# Computed volume per atom and lattice parameter b across crystals of space group Cmm2 that contain tungsten

Below are 7 crystals of space group Cmm2 that contain tungsten with their volume per atom and lattice parameter b, as calculated in LAMMPS 22 Jul 2025 with EAM. The mean atomic mass in the table comes straight from the formula, not from the calculations.

| crystal | volume per atom (Å³) | mean atomic mass (u) | b (Å) |
|---|---|---|---|
| TaAgW2 | 17.02 | 164 | 4.565 |
| TaW | 16.80 | 182 | 4.564 |
| TiTaW2 | 16.76 | 149 | 4.566 |
| Ta2W3Mo | 16.45 | 168 | 4.530 |
| TaWMo2 | 16.19 | 139 | 4.509 |
| TaW2Mo3 | 16.04 | 139 | 4.495 |
| W3Mo5 | 15.75 | 129 | 4.467 |

On the whole, the lattice parameter b and the volume per atom go up together: a larger lattice parameter b tends to come with a larger volume per atom. TiTaW2 and TaAgW2 do not follow this. The lattice parameter b of TiTaW2 is larger (4.566 Å versus 4.565 Å), but its volume per atom of 16.76 Å³ is smaller than the 17.02 Å³ of TaAgW2.